### Calculated values of mean nearest-neighbour distance and band gap for crystals of three elements

The table below lists the mean nearest-neighbour distance and band gap of 8 crystals of three elements, which I calculated with r2SCAN in VASP.

\begin{tabular}{lrr}
\hline
crystal & mean nearest-neighbour distance (Å) & band gap (eV) \\
\hline
BaWO4 (I4\_1/a) & 1.95 & 5.14 \\
TaAsO4 (P-4m2) & 2.02 & 0.83 \\
K6Si2O7 (P2\_1/c) & 2.06 & 4.26 \\
CaZn2O3 (I4/mmm) & 2.08 & 1.71 \\
AlGa5P6 (Cm) & 2.36 & 1.80 \\
Pd6SiGe2 (P-6) & 2.48 & 0.00 \\
Ga5Sb3As2 (R3m) & 2.53 & 0.00 \\
ZrSnSe4 (Cmmm) & 2.65 & 0.00 \\
\hline
\end{tabular}

Averaged over the 4 crystals that contain oxygen, the band gap is 2.98 eV. For the remaining crystals, the mean is 0.45 eV. The band gap and the mean nearest-neighbour distance mostly move in opposite directions in this table: a larger band gap usually goes with a smaller mean nearest-neighbour distance. For AlGa5P6 and TaAsO4, the trend is reversed: AlGa5P6 has the larger band gap of the two (1.80 eV and 0.83 eV), but the mean nearest-neighbour distance of AlGa5P6 (2.36 Å) is larger than that of TaAsO4 (2.02 Å).